Table of band gaps for crystals of space group C2/m that contain scandium

We calculated the band gaps of 9 crystals of space group C2/m that contain scandium with optB86b-vdW in VASP 6.6.1, and the table summarizes the results. All structures used here were first relaxed with PBEsol. Unlike the other columns, the mean atomic mass follows from the chemical formula and needs no calculation.

| crystal | band gap (eV) | mean atomic mass (u) |
|---|---|---|
| BaScGa8 | 0.0 | 74 |
| SrScGa8 | 0.0 | 69 |
| ScInCu2O4 | 1.3 | 44 |
| ScInO3 | 3.0 | 42 |
| Y2ScAlN4 | 0.3 | 38 |
| Sc5GaN6 | 0.2 | 32 |
| Sc4AlN5 | 0.2 | 28 |
| LiSc | 0.0 | 26 |
| ScAlN2 | 0.8 | 25 |

For this set of crystals, the band gap does not follow the mean atomic mass in any obvious way. The mean band gap is 0.1 eV for the 3 crystals that contain gallium and 0.9 eV for all others.